# Crystals of three elements: elastic constant C44, longitudinal speed of sound, elastic constant C11 and Poisson's ratio

We calculated the elastic constant C44, longitudinal speed of sound, elastic constant C11 and Poisson's ratio of 7 crystals of three elements with LDA, using SIESTA. The table shows the results.

```
crystal,structure,C44 (GPa),longitudinal speed of sound (km/s),C11 (GPa),Poisson's ratio
B2PN,P3m1,171.7,12.41,486.18,0.158
ZrMoN2,P-6m2,153.9,7.73,499.36,0.308
Al2NiRh,P4/mmm,134.8,6.76,297.10,0.301
CdSnO3,R32,52.0,5.69,268.94,0.362
Pb2TeSe,R-3m,50.1,3.33,92.75,0.263
NaCuSe,P4/nmm,23.0,4.16,110.23,0.289
CdHg3Te4,P-43m,20.3,3.03,61.25,0.375
```

The longitudinal speed of sound of B2PN, 12.41 km/s, is the highest value in the table, and that of CdHg3Te4, 3.03 km/s, is the lowest. As a tendency, the elastic constant C44 increases with the longitudinal speed of sound, so crystals with a higher longitudinal speed of sound mostly show a higher elastic constant C44. NaCuSe and Pb2TeSe break the pattern. The longitudinal speed of sound is 4.16 km/s for NaCuSe and 3.33 km/s for Pb2TeSe, yet the elastic constant C44 of NaCuSe, 23.0 GPa, is lower than the 50.1 GPa of Pb2TeSe.